## How point defects in crystals that contain arsenic differ in gap between filled and empty levels and maximum atomic spin moment

None of the values below were measured. The gap between filled and empty levels and maximum atomic spin moment of these 10 point defects in crystals that contain arsenic were calculated with PBE0 in VASP 6.6.1. Structural relaxation was done beforehand, with PBE.

```
crystal,crystal structure,defect,gap between filled and empty levels (eV),max. spin moment of an atom (μB)
CdHgAsI,R3m,"Hg vacancy, cell of 27 atoms",0.327,0.54
B2SbAs,R3m,"As vacancy, cell of 27 atoms",0.000,0.23
AlAs,wurtzite,"As interstitial, cell of 49 atoms",1.488,0.17
Li3As,P6/mmm,"Li vacancy (2-fold site), cell of 31 atoms",0.000,0.15
AlGa5As6,Cm,"Al-on-As antisite (site 2 of 4), cell of 36 atoms",0.911,0.14
Ga2AsP,P3m1,"Sn-doped, cell of 36 atoms",0.652,0.11
CsY2AsC,P4mm,"8.33% Ca, +1% biaxial strain in the (001) plane",1.060,0.11
Al3SbAs2,P3m1,"Sb vacancy (site 2 of 2), cell of 35 atoms",0.226,0.06
In2SbAs,P-4m2,"As interstitial, cell of 33 atoms",1.102,0.06
Al7InAs2P6,C2,"middle pair of Ge dopants, cell of 32 atoms",0.000,0.00
```

No clear pattern links maximum atomic spin moment and gap between filled and empty levels among these crystals. The Hg vacancy in CdHgAsI tops the list for maximum atomic spin moment with 0.54 μB, while Al7InAs2P6 (middle pair of Ge dopants) comes last with 0.00 μB.